This table collects 12 crystals of two elements. Their volume per atom and density were calculated with the unnamed plane-wave code at the revPBE+D4 level. Keep in mind that the mean atomic mass comes from the chemical formula, not from the calculations.

\begin{tabular}{lrrr}
\hline
crystal & volume per atom (Å³) & mean atomic mass (u) & density (g/cm³) \\
\hline
MgS (rock salt) & 17.1 & 28 & 2.74 \\
NaCl (rock salt) & 23.2 & 29 & 2.09 \\
TiC (WC type) & 10.6 & 30 & 4.71 \\
InP (zinc blende) & 25.4 & 73 & 4.76 \\
AuSn (NiAs type) & 22.8 & 158 & 11.49 \\
SrO (rock salt) & 17.4 & 52 & 4.94 \\
HgS (rock salt) & 20.5 & 116 & 9.42 \\
ScF3 (ReO3 type) & 16.8 & 25 & 2.52 \\
PbTe (CsCl type) & 32.4 & 167 & 8.57 \\
PbS (rock salt) & 26.2 & 120 & 7.58 \\
ZrB2 (P6/mmm) & 9.9 & 38 & 6.30 \\
WC (WC type) & 10.3 & 98 & 15.82 \\
\hline
\end{tabular}

The highest density in this set belongs to WC (15.82 g/cm³). The lowest belongs to NaCl (2.09 g/cm³). On the whole, mean atomic mass and density rise together here: a higher mean atomic mass usually comes with a higher density. One exception is PbTe. Its mean atomic mass is higher than that of WC (167 u against 98 u), yet its density is lower (8.57 g/cm³ against 15.82 g/cm³). The density of PbTe is lower than that of WC even though its atoms are heavier. The reason is the volume per atom, which is 32.4 Å³ for PbTe and 10.3 Å³ for WC.